### Computed mean nearest-neighbour distance and band gap for crystals of space group R3m that contain sulfur

This table holds mean nearest-neighbour distance and band gap for 8 crystals of space group R3m that contain sulfur. The calculations used PBE+D3(BJ) as implemented in Quantum ESPRESSO 7.5.

| crystal | mean nearest-neighbour distance (Å) | band gap (eV) |
|---|---|---|
| InSbTe2S | 2.8551 | 0.0 |
| InTlS3 | 2.6186 | 0.0 |
| Ga4TeSeS2 | 2.4430 | 0.4 |
| BeGeS3 | 2.2414 | 0.7 |
| In4TeSeS2 | 2.6483 | 0.2 |
| Al4TeSeS2 | 2.4385 | 0.3 |
| CdHgSeS | 2.5843 | 0.0 |
| GaAgSeS | 2.4536 | 0.0 |

The band gap follows no single direction down the group. The values are Al4TeSeS2 0.3 eV, Ga4TeSeS2 0.4 eV, In4TeSeS2 0.2 eV. The mean nearest-neighbour distance and the band gap mostly run against each other: a larger mean nearest-neighbour distance usually means a smaller band gap. In4TeSeS2 is an exception. Its mean nearest-neighbour distance is larger than that of GaAgSeS (2.6483 Å against 2.4536 Å), but its band gap is larger (0.2 eV against 0.0 eV). Ga4TeSeS2 and GaAgSeS have nearly the same mean nearest-neighbour distance (2.4430 Å and 2.4536 Å). Their band gap differs clearly: 0.4 eV against 0.0 eV. The band gaps here come from PBE+D3(BJ). They are usually smaller than measured values.